In this section I turn to 16 crystals of space group P4/mmm. Their formation energy, density and mean nearest-neighbour distance, as listed below, come from calculations with r2SCAN that I carried out in GPAW 26.7.0.

\begin{tabular}{lrrr}
\hline
crystal & formation energy (eV/atom) & density (g/cm³) & mean nearest-neighbour distance (Å) \\
\hline
K2PdBr4 & -1.4553 & 3.519 & 2.73 \\
NaAuCl2 & -1.0151 & 5.572 & 2.77 \\
TaNbAl6 & -0.4313 & 5.752 & 2.71 \\
Ag2PdBr4 & -0.4471 & 5.766 & 2.63 \\
BaSbPO2 & -1.1599 & 5.835 & 2.39 \\
BaZrAl2O6 & -3.1167 & 5.952 & 2.00 \\
BaAl2SnO6 & -2.3979 & 6.263 & 2.01 \\
BaSrNb2O6 & -3.1037 & 6.263 & 2.19 \\
Ge2SnTe3 & -0.0590 & 6.288 & 3.00 \\
NaBiTe2 & -0.5131 & 6.377 & 3.11 \\
SrTi2PbO6 & -2.9672 & 6.670 & 2.12 \\
Pb4Te2SeS & -0.5274 & 7.859 & 3.13 \\
HfSnO4 & -2.6311 & 9.232 & 2.19 \\
NiCu & 0.0910 & 9.302 & 2.47 \\
TiTaC2 & -0.9503 & 9.836 & 2.20 \\
HfTaB2 & -0.6032 & 12.208 & 2.35 \\
\hline
\end{tabular}

- Of the crystals in the table, NiCu has the highest formation energy, 0.0910 eV/atom, and BaZrAl2O6 the lowest, -3.1167 eV/atom.
- A larger mean nearest-neighbour distance goes, in most cases, with a higher formation energy.
- A counterexample: Pb4Te2SeS (mean nearest-neighbour distance 3.13 Å, formation energy -0.5274 eV/atom) and NiCu (mean nearest-neighbour distance 2.47 Å, formation energy 0.0910 eV/atom). The mean nearest-neighbour distance of Pb4Te2SeS is larger, yet its formation energy is lower.
- A further exception concerns K2PdBr4 and HfTaB2: K2PdBr4 has the larger mean nearest-neighbour distance (2.73 Å against 2.35 Å), yet its formation energy of -1.4553 eV/atom is lower than the -0.6032 eV/atom of HfTaB2.
- The mean formation energy is -2.5627 eV/atom for the 6 crystals that contain oxygen and -0.5911 eV/atom for all the others.
- With a mean nearest-neighbour distance of 2.19 Å, BaSrNb2O6 is very close to TiTaC2 at 2.20 Å. The formation energy, on the other hand, is -3.1037 eV/atom for BaSrNb2O6 and -0.9503 eV/atom for TiTaC2.